**Computed volume per atom and formation energy for crystals of space group P6_3mc that contain phosphorus**

Below are 10 crystals of space group P6_3mc that contain phosphorus. The volume per atom and formation energy in the table come from PBE+D3(BJ) calculations run in VASP. The mean atomic mass column needs no calculation, since it is fixed by the formula.

```
crystal  volume per atom (Å³)  mean atomic mass (u)  formation energy (eV/atom)
WPI                    19.954                 113.9                       0.013
MoPI                   19.881                  84.6                      -0.143
MoPBr                  18.267                  68.9                      -0.311
TaPC2                  11.551                  59.0                       0.335
NaSnP                  24.636                  57.6                      -0.336
NaCdP                  24.281                  55.5                      -0.237
NbPC2                  11.434                  37.0                       0.341
AlGaBP3                15.716                  33.4                       0.087
VPC2                   10.279                  26.5                       0.286
NaMgP                  23.622                  26.1                      -0.454
```

There is a tendency for the formation energy to be lower where the volume per atom is larger. An exception to this is WPI compared with MoPBr. Its volume per atom is larger (19.954 Å³ against 18.267 Å³), and still its formation energy (0.013 eV/atom) is higher than that of MoPBr (-0.311 eV/atom).